# Table of density and band gap for crystals that contain phosphorus

The following table summarises density and band gap for 14 crystals that contain phosphorus. The values were computed in VASP 6.6.1 at the mBEEF level.

| crystal | density (g/cm³) | band gap (eV) |
|---|---|---|
| W3PN2 (P-62c) | 14.640 | 0.0 |
| W3P2N (P-62c) | 13.461 | 0.0 |
| NaLi2P (Heusler) | 1.932 | 2.2 |
| Al2In4As5P (P3m1) | 4.874 | 0.8 |
| Zn2Si2As3P (C2) | 4.402 | 1.6 |
| W2P3 (P-6m2) | 9.973 | 0.0 |
| B2AsP (P-4m2) | 4.231 | 1.5 |
| ZnGeP2 (I-42d) | 4.156 | 1.8 |
| BP (wurtzite) | 3.013 | 1.4 |
| Al2GaAsP2 (Imm2) | 3.395 | 2.0 |
| GaAlP2 (P-4m2) | 3.226 | 2.2 |
| ZnGeSbP (I2_12_12_1) | 5.024 | 0.4 |
| TaP (WC type) | 11.428 | 0.0 |
| Li3PO4 (Pmn2_1) | 2.529 | 7.3 |

The density is highest for W3PN2, with 14.640 g/cm³, and lowest for NaLi2P, with 1.932 g/cm³. A higher density mostly goes with a smaller band gap. One departure from this is found for ZnGeP2 compared with BP. The density is higher for ZnGeP2 (4.156 g/cm³ against 3.013 g/cm³), but the band gap is larger (1.8 eV against 1.4 eV).